## Calculated change in volume per atom and substitution energy for phosphorus-doped crystals

For 8 phosphorus-doped crystals, the change in volume per atom and substitution energy were calculated with r2SCAN+rVV10 using VASP, and the results are given below.

| crystal | crystal structure | defect | change in volume (%) | substitution energy (eV) |
|---|---|---|---|---|
| GeBiSbTe4 | R3m | P-doped, cell of 28 atoms | -3.0 | 1.08 |
| PbSb2Te4 | R-3m | P-doped, cell of 28 atoms | -2.9 | 1.07 |
| GeSb2Te3Se | Pm | P-doped, cell of 28 atoms | -2.4 | 1.16 |
| SnO | P4/nmm | P-doped, cell of 32 atoms | -1.5 | 1.30 |
| WSeS | P-6m2 | P-doped, cell of 24 atoms | -0.6 | 1.71 |
| NbW2SnS8 | P-6m2 | P-doped, cell of 36 atoms | 0.2 | 2.23 |
| MoTe2 | P6_3/mmc | P-doped, cell of 24 atoms | 1.1 | 2.95 |
| Si4SnC5 | Cm | P-doped, cell of 30 atoms | 3.5 | 2.46 |

The calculated change in volume per atom was largest for P-doped Si4SnC5 (3.5 %) and smallest for P-doped GeBiSbTe4 (-3.0 %). As a tendency, the substitution energy was higher for crystals with a larger change in volume per atom.

P-doped PbSb2Te4 was an exception when compared with P-doped GeBiSbTe4. Its change in volume per atom was larger, -2.9 % against -3.0 %, and yet its substitution energy was lower, 1.07 eV against 1.08 eV. The 3 crystals that contain antimony had a mean change in volume per atom of -2.8 %, the others one of 0.5 %.

The defects were neutral, and their energies were for atoms exchanged with the pure elements.